The table lists the density, minimum optical phonon frequency and Young's modulus of 12 crystals of space group C2/m, all calculated with PBEsol in Quantum ESPRESSO.

```
crystal    density (g/cm³)  min. optical phonon at Γ (cm⁻¹)  Young's modulus (GPa)
Mg5ZnSe6             4.592                             57.6                 105.33
Mg3HgF8              4.802                             58.5                  89.70
Sr2SiCN4             3.204                            104.4                  45.05
In2Si2O7             5.015                            106.6                 167.24
Y2ScInN4             6.243                            109.0                 269.11
ScInN2               6.590                            124.4                 286.83
SrCa3O4              3.927                            139.0                 177.27
NaLiAl2O4            3.447                            178.2                 247.00
MoP2                 6.123                            186.1                 313.06
CoSi                 6.824                            204.0                 290.30
Li2MgGeO4            4.120                            221.8                 177.10
ScAl5N6              4.152                            254.0                 471.23
```

Where the Young's modulus is higher, the minimum optical phonon frequency is usually higher too. An exception is ScInN2 against Li2MgGeO4: ScInN2 has the higher Young's modulus of the two (286.83 GPa against 177.10 GPa), yet its minimum optical phonon frequency of 124.4 cm⁻¹ is lower than that of Li2MgGeO4 (221.8 cm⁻¹). Among these crystals, ScAl5N6 has the highest Young's modulus, at 471.23 GPa, while Sr2SiCN4 has the lowest, at 45.05 GPa.